Results for crystals of space group I-4m2: elastic constant C12, elastic constant C44 and minimum optical phonon frequency

This table contains elastic constant C12, elastic constant C44 and minimum optical phonon frequency of 9 crystals of space group I-4m2. The values come from SevenNet-0 calculations run in SevenNet.

| crystal | C12 (GPa) | C44 (GPa) | min. optical phonon at Γ (cm⁻¹) |
|---|---|---|---|
| Ti2SiGeO8 | 162.74 | 40 | 83 |
| HfNiIrSi2 | 182.99 | 38 | 87 |
| LaTaSiGeO8 | 71.70 | 6 | 90 |
| Hf2SiGeO8 | 84.06 | 80 | 110 |
| CaMnIrP2 | 75.59 | 45 | 110 |
| TiAl2Ir | 186.62 | 21 | 112 |
| Zr2SiGeO8 | 73.41 | 72 | 123 |
| ZrHfC2O8 | 33.38 | 110 | 143 |
| NiPtSi | 169.37 | 33 | 187 |

The minimum optical phonon frequency ranges from 83 cm⁻¹ for Ti2SiGeO8 to 187 cm⁻¹ for NiPtSi. Minimum optical phonon frequency and elastic constant C44 show no consistent connection in these data.